### Density, Young's modulus and Debye temperature in crystals that contain scandium

The table lists the density, Young's modulus and Debye temperature of 9 crystals that contain scandium. All values were calculated with SevenNet-0 in SevenNet.

| crystal | density (g/cm³) | Young's modulus (GPa) | elastic Debye temperature (K) |
|---|---|---|---|
| Sc2TiSiO7 (Cm) | 3.33 | 142.3 | 576.2 |
| Sc3Al2InN6 (P3m1) | 3.97 | 143.8 | 515.8 |
| ScAlO3 (Imma) | 4.07 | 229.1 | 720.1 |
| YScAl2As4 (I4/mmm) | 4.73 | 73.5 | 289.0 |
| YSc2N3 (P-3m1) | 4.84 | 260.8 | 658.2 |
| Y3Sc2GaN6 (Cm) | 5.41 | 208.1 | 544.8 |
| ScAlInBiO6 (R3) | 5.98 | 136.3 | 411.1 |
| ScHgF4 (R-3m) | 6.04 | 32.5 | 189.4 |
| LuScTaNbO8 (P2) | 6.95 | 149.0 | 409.1 |

- The lowest Debye temperature belongs to ScHgF4 (189.4 K). The highest belongs to ScAlO3 (720.1 K).
- The Young's modulus and the Debye temperature tend to rise together. A higher Young's modulus usually goes with a higher Debye temperature.
- LuScTaNbO8 and Sc2TiSiO7 go against this trend. LuScTaNbO8 has the higher Young's modulus of the two, 149.0 GPa against 142.3 GPa. Yet its Debye temperature is lower: 409.1 K against 576.2 K.